Using UPET 0.3.1 and PET-OMAD-S, we calculated the mean nearest-neighbour distance and density of 12 crystals of space group I4mm that contain tin, and the table that follows lists them for each crystal.

```json
[
  {"crystal": "Ir5Sn7", "mean nearest-neighbour distance (Å)": 2.64, "density (g/cm³)": 12.6},
  {"crystal": "Cu2AuPdSn2", "mean nearest-neighbour distance (Å)": 2.65, "density (g/cm³)": 10.9},
  {"crystal": "SnPb4Te2S3", "mean nearest-neighbour distance (Å)": 2.91, "density (g/cm³)": 7.6},
  {"crystal": "CdSnPbTe3", "mean nearest-neighbour distance (Å)": 3.02, "density (g/cm³)": 7.4},
  {"crystal": "CdSnPb3S5", "mean nearest-neighbour distance (Å)": 2.73, "density (g/cm³)": 6.9},
  {"crystal": "BaCuSnO4", "mean nearest-neighbour distance (Å)": 2.10, "density (g/cm³)": 6.8},
  {"crystal": "ZnSnPb3S5", "mean nearest-neighbour distance (Å)": 2.59, "density (g/cm³)": 6.7},
  {"crystal": "CdSnPbS3", "mean nearest-neighbour distance (Å)": 2.65, "density (g/cm³)": 6.4},
  {"crystal": "ZnSnPbS3", "mean nearest-neighbour distance (Å)": 2.46, "density (g/cm³)": 6.0},
  {"crystal": "WSnO5", "mean nearest-neighbour distance (Å)": 1.86, "density (g/cm³)": 4.9},
  {"crystal": "WSnS5", "mean nearest-neighbour distance (Å)": 2.32, "density (g/cm³)": 3.7},
  {"crystal": "WSnSe5", "mean nearest-neighbour distance (Å)": 2.45, "density (g/cm³)": 3.7}
]
```

- There is a general tendency in the table for the mean nearest-neighbour distance to increase as the density increases.
- Contrary to this tendency, Ir5Sn7 has a higher density than CdSnPbTe3 (12.6 g/cm³ against 7.4 g/cm³), while its mean nearest-neighbour distance is smaller (2.64 Å against 3.02 Å).
- Another counterexample is found in BaCuSnO4 and ZnSnPbS3, since BaCuSnO4 has the higher density of the two (6.8 g/cm³, compared with 6.0 g/cm³ for ZnSnPbS3) and yet its mean nearest-neighbour distance, 2.10 Å, is smaller than the 2.46 Å of ZnSnPbS3.